Table of minimum optical phonon frequency, mean nearest-neighbour distance and band gap for crystals that contain oxygen

The table lists the minimum optical phonon frequency, mean nearest-neighbour distance and band gap of 6 crystals that contain oxygen, calculated with rev-vdW-DF2 in VASP 6.6.1.

| crystal | structure | min. optical phonon at Γ (cm⁻¹) | mean nearest-neighbour distance (Å) | band gap (eV) |
|---|---|---|---|---|
| SrO | P4/nmm | 130 | 2.4522 | 3.204 |
| ZrSO | P3m1 | 205 | 2.2736 | 1.643 |
| ZnSn3O4 | P4mm | 30 | 2.1570 | 1.223 |
| CdFeO2 | P4/mmm | 98 | 2.0704 | 0.000 |
| CuSnO2 | P4mm | 150 | 2.0316 | 0.000 |
| MgCuO2 | P4mm | -219 | 1.9624 | 0.000 |

In most pairs of crystals, the one whose mean nearest-neighbour distance is larger also has the larger band gap.

Imaginary phonon frequencies are listed as negative values in the table. Their presence shows that the structure is not stable in this form.